Below are 10 crystals of space group P-43m. Their lattice parameter a, formation energy and shear modulus were calculated using LDA as implemented in SIESTA.

```
crystal,a (Å),formation energy (eV/atom),shear modulus (GPa)
Zn3CdO4,4.6270,-1.575,28.91
LiZnN,4.8774,-0.604,84.90
Zn3CuS4,5.2759,-0.669,25.10
Cu4BrCl3,5.3207,-0.505,9.65
Cu4Br3Cl,5.4705,-0.443,10.15
TaAu3S4,5.8253,-0.340,18.41
Si5Sn3,5.8256,0.136,43.94
Hf4CoIr3Sb4,6.1573,-0.828,82.41
ZnCd3Te4,6.2893,-0.224,15.65
CdHg3Te4,6.4867,-0.115,13.88
```

The lattice parameter a generally follows the formation energy: where one is higher, the other is usually larger. The tendency does not hold for Cu4BrCl3 against Hf4CoIr3Sb4: the formation energy is higher for Cu4BrCl3 (−0.505 eV/atom against −0.828 eV/atom), whereas its lattice parameter a is smaller (5.3207 Å against 6.1573 Å). Averaged over the 4 crystals that contain zinc, the formation energy is −0.768 eV/atom. For the others it is −0.349 eV/atom.